The calculations covered 18 crystals that contain antimony. They were done in UPET with PET-OMat-S+D3(BJ). The table records the longitudinal speed of sound, Debye temperature and mean nearest-neighbour distance for each.

```
crystal,structure,longitudinal speed of sound (km/s),elastic Debye temperature (K),mean nearest-neighbour distance (Å)
Cs5Sr2BiSb2,I4mm,2.5,124.7,3.7217
Al3SbAs2,C222_1,5.4,340.9,2.4933
AlIn3SbAsP2,Pm,4.3,255.9,2.5311
Y3Al3InSbN8,Pm,5.7,428.9,1.9839
Ga4Sb2AsP,I-42m,4.5,296.3,2.4723
GaInSb2,P3m1,3.6,200.8,2.7083
AlGa4InSb6,R3,3.9,232.7,2.6702
AlGaIn2Sb4,P-4m2,3.7,210.0,2.7153
InAlSb2,P-4m2,3.8,217.4,2.7167
Ga2SbAs,P3m1,4.2,265.3,2.5292
CrSbO4,Cmcm,5.1,387.0,1.9195
Ga4In4Sb4AsP3,P3m1,4.2,249.2,2.5007
AlGaIn2Sb3As,Amm2,3.9,227.1,2.6245
Al4GaInSb2As4,Cm,4.8,301.6,2.5031
Ga3InSbAs3,Cm,4.3,272.2,2.5036
InBSbP,R3m,4.9,334.1,2.1825
AlGaInSbAs2,Pm,4.4,268.5,2.5290
Co2SbAsS2,P2_1,6.1,478.7,2.3078
```

Debye temperature and longitudinal speed of sound tended to rise together. A higher Debye temperature usually came with a higher longitudinal speed of sound. The tendency failed for Ga2SbAs and AlIn3SbAsP2. Ga2SbAs had a higher Debye temperature (265.3 K against 255.9 K). But its longitudinal speed of sound of 4.2 km/s was lower than the 4.3 km/s of AlIn3SbAsP2. The longitudinal speed of sound ranged from 2.5 km/s for Cs5Sr2BiSb2 to 6.1 km/s for Co2SbAsS2.